We use the unnamed code to calculate, with HSEsol, the Poisson's ratio, bulk modulus and Young's modulus of 8 crystals of three elements. The table collects the results.

| crystal | structure | Poisson's ratio | bulk modulus (GPa) | Young's modulus (GPa) |
|---|---|---|---|---|
| WSiGe | I4mm | 0.164 | 229.8 | 463.71 |
| ZrTaC2 | P-3m1 | 0.201 | 302.4 | 542.33 |
| Y3MgN | Pm-3m | 0.231 | 78.1 | 125.87 |
| SrNiCl6 | R-3m | 0.258 | 14.0 | 20.33 |
| InNiSn | half-Heusler | 0.299 | 105.3 | 126.70 |
| NiPd2Sn | P4/mmm | 0.326 | 188.3 | 196.19 |
| YInO3 | R3c | 0.327 | 165.9 | 172.69 |
| InCuSn | half-Heusler | 0.334 | 72.8 | 72.73 |

If we sort the crystals by Young's modulus, they stand in exactly the same order as when we sort them by bulk modulus. ZrTaC2 has the highest bulk modulus in the table, 302.4 GPa, and SrNiCl6 has the lowest bulk modulus, 14.0 GPa.